## Calculated band gaps of crystals that contain indium

In this section we turn to 14 crystals that contain indium, whose band gaps were calculated with LDA using Quantum ESPRESSO 7.5 and are set out in the table below. The geometries on which these values rest were obtained earlier by relaxation with PBEsol. The mean atomic mass in the table is not a result of the calculations but follows directly from the chemical formula.

\begin{tabular}{lrr}
\hline
crystal & mean atomic mass (u) & band gap (eV) \\
\hline
GaInTe2 (Pmn2\_1) & 110 & 0.0 \\
La6In2CN (Fm-3m) & 109 & 0.0 \\
In2Ni6CuAu3 (Pmm2) & 103 & 0.0 \\
InAs (wurtzite) & 95 & 0.0 \\
RbBaInP2 (P-4m2) & 80 & 0.0 \\
AlIn2N3 (I-4m2) & 50 & 0.5 \\
LiInO (P4/mmm) & 46 & 0.0 \\
Y3Al2GaIn2N8 (Cm) & 46 & 1.2 \\
Ga2InCu3O6 (C2/m) & 45 & 0.7 \\
AlGa6InN8 (Cm) & 42 & 1.5 \\
Sc2GaInO6 (R3) & 37 & 3.7 \\
Al2GaInN4 (I-42m) & 37 & 1.9 \\
ScAl2InN4 (P2/m) & 34 & 1.8 \\
ScInSi2O7 (C2/c) & 30 & 3.5 \\
\hline
\end{tabular}

A mean band gap of 3.0 eV is found for the 3 crystals that contain scandium, and of 0.5 eV for the rest. The mean atomic mass broadly moves against the band gap, so that crystals whose band gap is larger tend to have a mean atomic mass that is lower. The tendency does not hold everywhere. Compared with LiInO, AlIn2N3 has the larger band gap (0.5 eV against 0.0 eV) but a mean atomic mass that is higher, 50 u against 46 u.